The table covers 12 crystals of four elements. Its columns give the density and volume per atom, computed with PBEsol+U in VASP. The mean atomic mass is not a calculated result. It follows directly from the formula.

```
crystal      structure  density (g/cm³)  mean atomic mass (u)  volume per atom (Å³)
Zn2GaPN4           I-4              5.9                    36                  10.2
ZrHfTi2O8         P422              6.6                    41                  10.4
TiSnPb2O6        Fm-3m              8.7                    68                  12.9
AlCd2AgO4        I-42m              6.2                    53                  14.3
HfTiN2O           I4mm              5.7                    54                  15.9
LiCrAsI           P3m1              5.0                    65                  21.6
ZnAlSbSe           R3m              4.7                    73                  25.8
MgSiSbAs    I2_12_12_1              3.9                    62                  26.5
Cd3HgSe2S2        P3m1              5.9                    95                  26.7
ZnCd2Br4F2      P4/mmm              4.5                    72                  26.8
Mg2AlCuTe4       I-42m              4.5                    81                  30.1
BaSrMg4Sb4        P2/m              4.4                    81                  30.8
```

Of all the crystals here, TiSnPb2O6 has the highest density: 8.7 g/cm³. At the other end sits MgSiSbAs, with 3.9 g/cm³. Compare the volume per atom with the density. In most cases the crystal whose volume per atom is larger has the lower density. Compare Cd3HgSe2S2 and LiCrAsI. Cd3HgSe2S2 has the larger volume per atom, 26.7 Å³ against 21.6 Å³. But its density, 5.9 g/cm³, is higher than the 5.0 g/cm³ of LiCrAsI. The atoms of Cd3HgSe2S2 take up more room than those of LiCrAsI. Even so, Cd3HgSe2S2 is denser. Its atoms average 95 u, compared with 65 u. Since density is mean atomic mass over volume per atom, the heavier atoms explain it fully. Compare MgSiSbAs and Cd3HgSe2S2. The volume per atom is nearly equal, 26.5 Å³ against 26.7 Å³, but the density is not: 3.9 g/cm³ for MgSiSbAs, 5.9 g/cm³ for Cd3HgSe2S2. 3 crystals in the table contain titanium. Their mean density is 7.0 g/cm³. The rest average 5.0 g/cm³.